I calculated the surface energy and mean nearest-neighbour distance of 9 films that contain carbon with PET-OMAD-S, using UPET, and the values are collected below.

```
crystal        crystal structure    film  surface energy (J/m²)  mean nearest-neighbour distance (Å)
WSiC2(11-20)                P3m1   7.7 Å                  2.111                                1.888
SiSnC2(11-20)               P3m1   5.0 Å                  1.857                                1.895
Si3GeC2(100)                Imm2   6.4 Å                  1.666                                1.927
Ga2CS(11-20)                 R3m   8.8 Å                  1.040                                2.030
W2C(001)                    Pbcn  10.4 Å                  3.441                                2.081
Al2CS(11-20)                R-3m   9.6 Å                  1.720                                2.116
Ta2Nb4C3(110)               C2/m   8.9 Å                  2.987                                2.127
ZrTa2C3(001)              I4/mmm   6.8 Å                  1.928                                2.195
ZrHfC2(110)               P4/mmm  11.5 Å                  1.852                                2.268
```

Across these crystals, the mean nearest-neighbour distance shows no clear dependence on the surface energy. At the top of the range in surface energy is W2C(001) with 3.441 J/m², at the bottom Ga2CS(11-20) with 1.040 J/m².